The table below gives the gap between filled and empty levels, outward shift of the neighbours and maximum shift of a host atom of 6 point defects in crystals that contain selenium, all calculated with PBEsol in GPAW 26.7.0.

```
crystal	crystal structure	defect	gap between filled and empty levels (eV)	mean outward shift of neighbours (Å)	max. shift of a host atom (Å)
HfTeSe	–	Te-on-Se antisite, sheet, cell of 36 atoms	0.00	0.03	0.04
Ge3TeSeS	P3m1	Ge-on-S antisite, cell of 24 atoms	0.00	-0.04	0.08
CsRbTeSe4	Cm	Te-on-Se antisite (site 2 of 2), cell of 28 atoms	0.73	0.08	0.13
Zn4Te3Se	Amm2	Te-on-Se antisite, cell of 32 atoms	0.92	0.13	0.14
HfSeS	–	Hf vacancy, sheet, cell of 35 atoms	0.06	0.12	0.28
GaInSeS	–	Ga vacancy, sheet, cell of 35 atoms	0.00	-0.61	1.17
```

Of the crystals, 3 contain sulfur. Their mean gap between filled and empty levels is 0.02 eV, that of the others 0.55 eV. As a tendency, a larger gap between filled and empty levels goes with a larger outward shift of the neighbours. An exception is the Te-on-Se antisite in CsRbTeSe4: its gap between filled and empty levels is larger than that of the Hf vacancy in HfSeS (0.73 eV against 0.06 eV), yet its outward shift of the neighbours is smaller (0.08 Å against 0.12 Å).